In this section I turn to 10 crystals that contain antimony. Their formation energy, density and volume per atom, as listed below, come from calculations with PBE that I carried out in VASP. The column of mean atomic masses stands apart from the others: its values follow from the composition alone.

```
crystal	structure	formation energy (eV/atom)	density (g/cm³)	mean atomic mass (u)	volume per atom (Å³)
AlSb5P6	Pm	0.040	4.847	68.47	23.45
Ga5Sb4As	Imm2	-0.188	5.266	91.06	28.72
Ga6BSb7	R3m	-0.008	5.369	91.53	28.31
Ti2AlSb	Pmmm	-0.300	5.701	61.12	17.80
ScGaInSb3	I4mm	-0.244	5.997	99.13	27.45
In3SbTe5Se	Cm	-0.246	6.023	118.32	32.62
AlSbO3	R-3c	-1.951	6.084	39.35	10.74
InAlSb2	Pmm2	0.069	6.141	96.33	26.05
InSb	Pmmn	0.002	6.879	118.29	28.56
TiMn2Co4Sb	P4/nmm	-0.198	8.210	64.40	13.03
```

Between density and volume per atom the table shows no evident connection. Density follows directly from two quantities: the mean atomic mass and the volume per atom. The former divided by the latter, with u and Å³ as units, gives g/cm³ once multiplied by 1.6605. The density hardly distinguishes ScGaInSb3 from AlSbO3, being 5.997 g/cm³ and 6.084 g/cm³ respectively. Their volume per atom does: 27.45 Å³ for ScGaInSb3, 10.74 Å³ for AlSbO3. Of the crystals in the table, TiMn2Co4Sb has the highest density, 8.210 g/cm³, and AlSb5P6 the lowest, 4.847 g/cm³.

Measured volumes are usually slightly smaller than those obtained with PBE, so the densities given here are likely slightly too low. These results do not tell us which of the crystals can be made in practice. Several of them exist only as calculated structures.